### Crystals of space group P-3m1 that contain bismuth with their computed Debye temperature and volume per atom

This entry collects 7 crystals of space group P-3m1 that contain bismuth. For each one, the Debye temperature and volume per atom were calculated with r2SCAN, and the runs were done in VASP 6.6.1.

```
crystal	elastic Debye temperature (K)	volume per atom (Å³)
BaMg2Bi2	206.94	34.2
SrCd2Bi2	151.38	32.7
SrMg2Bi2	219.88	32.2
CaMg2Bi2	226.89	30.1
Mg3Bi2	187.57	27.8
Bi2O3	239.50	15.4
YBiO3	299.98	14.5
```

Of all entries, BaMg2Bi2 has the largest volume per atom (34.2 Å³) and YBiO3 has the smallest volume per atom (14.5 Å³). By and large, the volume per atom and the Debye temperature move in opposite directions here: where the volume per atom is larger, the Debye temperature is usually lower. SrMg2Bi2 runs against this trend. Its volume per atom is larger than that of Mg3Bi2 (32.2 Å³ against 27.8 Å³), yet its Debye temperature is higher (219.88 K against 187.57 K).